### Calculated band gaps of crystals that contain oxygen

We calculated the band gaps for 9 crystals that contain oxygen using WC in GPAW, and the results are gathered in the table. Structures were relaxed with HSE06 first, and the properties were then calculated on those fixed structures with a different method. The mean atomic mass is not a calculated result. It follows directly from the chemical formula.

```
crystal,structure,mean atomic mass (u),band gap (eV)
KNbO3,R3m,36,2.4
Sr2ZrHfO6,I4/m,54,3.8
Hf2SiGeO8,I-4m2,49,4.9
YSc2Cu3O6,C2/m,39,2.4
CuScO2,R-3m,35,2.2
SrZrO3,I4/mcm,45,3.6
NbGaO4,P2/c,38,3.1
ScAgO2,P6_3/mmc,46,2.2
InAgO2,P6_3/mmc,64,0.3
```

Of all entries, Hf2SiGeO8 has the largest band gap (4.9 eV) and InAgO2 has the smallest band gap (0.3 eV). There is no clear trend linking the band gap to the mean atomic mass in this set. Band gaps calculated with WC are usually smaller than measured ones.